The table below lists the band gaps of 16 crystals that contain tin, calculated with PBE+D3(BJ) in Quantum ESPRESSO 7.5. Before these calculations, all structures were relaxed using PBEsol. Unlike the other columns, the mean atomic mass was not calculated. It is fixed by the formula of each crystal.

| crystal | structure | band gap (eV) | mean atomic mass (u) |
|---|---|---|---|
| AuSn | NiAs type | 0.000 | 157.84 |
| CuAu2Sn3 | P-3m1 | 0.000 | 135.60 |
| AgSn3 | P-6m2 | 0.000 | 116.00 |
| Rb2SnBr2Cl4 | I4/mmm | 1.918 | 65.69 |
| SnC | rock salt | 0.000 | 65.36 |
| ZnSnN2 | R3m | 0.000 | 53.03 |
| Cd2GeSnO6 | R3 | 0.967 | 51.22 |
| SnO2 | P6_222 | 2.006 | 50.24 |
| SnO2 | Pbcn | 1.313 | 50.24 |
| Zn2GeSnO6 | R3 | 1.508 | 41.81 |
| SnSiO4 | P2_1 | 2.517 | 35.13 |
| Mg2GeSnO6 | R3 | 2.667 | 33.59 |
| Al2SnO5 | Cmcm | 3.337 | 31.58 |
| Si2SnO6 | C2 | 3.391 | 30.10 |
| Si2SnO6 | C222 | 3.382 | 30.10 |
| Mg5SnO6 | Cm | 1.881 | 28.02 |

With a mean atomic mass of 65.69 u, Rb2SnBr2Cl4 is very close to SnC (65.36 u), but the band gap differs markedly between the two (1.918 eV against 0.000 eV). As the mean atomic mass becomes higher, the band gap mostly becomes smaller, with some exceptions. Mg2GeSnO6 and Mg5SnO6 go against this tendency. The mean atomic mass is higher for Mg2GeSnO6 (33.59 u) than for Mg5SnO6 (28.02 u), whereas the band gap of Mg2GeSnO6, 2.667 eV, is larger than that of Mg5SnO6, 1.881 eV. A further exception is Rb2SnBr2Cl4 compared with Cd2GeSnO6: Rb2SnBr2Cl4 has the higher mean atomic mass (65.69 u against 51.22 u), yet its band gap is larger (1.918 eV against 0.967 eV). Of the crystals in the table, 10 contain oxygen. Their mean band gap is 2.297 eV, whereas that of the rest is 0.320 eV.